## Films that contain copper: work function and mean nearest-neighbour distance

We ran PBEsol calculations in VASP 6.6.1 for 14 films that contain copper and report their work function and mean nearest-neighbour distance in the following table.

| crystal | crystal structure | film | work function (eV) | mean nearest-neighbour distance (Å) |
|---|---|---|---|---|
| ZnCuO2(11-20) | P3m1 | 4.8 Å | 5.55 | 1.8628 |
| Cu5W(10-10) | P6_322 | 3.9 Å | 4.21 | 2.4337 |
| Al2Cu(101) | I4/mcm | 3.7 Å | 4.51 | 2.4666 |
| NiCu5(010) | C2/m | 15.1 Å | 4.51 | 2.4703 |
| AlCuPtIr(110) | – | 8 Å, Pt at the surface | 5.24 | 2.4758 |
| NiCuSb2(10-10) | P-3m1 | 10.5 Å | 4.49 | 2.5185 |
| Cu2Pt(001) | – | 11 Å, Pt at the surface | 5.76 | 2.5279 |
| CuAg(001) | C2/m | 8.6 Å | 4.56 | 2.5570 |
| Cu3Sn(100) | Pmmn | 4.3 Å | 4.59 | 2.5840 |
| CuAuSn(100) | I4/mmm | 8.1 Å | 4.45 | 2.6258 |
| TaCu(10-10) | R-3m | 5.6 Å | 4.52 | 2.6419 |
| CuAuSn2(010) | Pnnm | 10.9 Å | 4.44 | 2.6468 |
| Cu2Ag(0001) | – | 7 Å, Cu at the surface | 4.63 | 2.6521 |
| HfCu(110) | CsCl type | 11.3 Å | 4.05 | 2.6849 |

The work function does not follow the mean nearest-neighbour distance in any clear way in this set. The largest mean nearest-neighbour distance belongs to HfCu(110), at 2.6849 Å. The smallest belongs to ZnCuO2(11-20), at 1.8628 Å. With 2.5185 Å and 2.5279 Å, NiCuSb2(10-10) and Cu2Pt(001) are nearly equal in mean nearest-neighbour distance, yet the work function is 4.49 eV for NiCuSb2(10-10) and 5.76 eV for Cu2Pt(001).